## Table of volume per atom and band gap for crystals that contain cadmium

For 12 crystals that contain cadmium, the volume per atom and band gap were calculated with SCAN using GPAW, and the results are collected in the table below. The calculations do not produce the mean atomic mass, which is determined by the formula of each crystal.

```
crystal            volume per atom (Å³)  band gap (eV)  mean atomic mass (u)
CdS (wurtzite)                   25.121           1.54                    72
CdZnS2 (P3m1)                    22.120           1.82                    60
CdTe (wurtzite)                  34.561           1.05                   120
CdO (rock salt)                  12.977           0.00                    64
Cd12Te2Se9S (Cm)                 29.170           0.96                    98
Cd4Se3S (Cm)                     27.654           1.07                    90
Cr2CdSe4 (spinel)                22.340           0.86                    76
Li3Cd (Fm-3m)                    18.037           0.00                    33
CdS (rock salt)                  20.137           0.65                    72
Cd2TeSe (P-4m2)                  31.435           0.81                   108
ScCd (CsCl type)                 21.471           0.00                    79
Sr2CdHg (Heusler)                31.385           0.00                   122
```

Crystals with a higher mean atomic mass generally have a larger volume per atom as well, although the trend is not without exceptions. Compare ScCd with CdS (wurtzite): the former has the higher mean atomic mass, at 79 u against 72 u, but its volume per atom of 21.471 Å³ is smaller than the 25.121 Å³ of CdS (wurtzite). The mean volume per atom is 31.722 Å³ among the 3 crystals that contain tellurium and 22.360 Å³ among the rest. The volume per atom ranges from 12.977 Å³ for CdO to 34.561 Å³ for CdTe.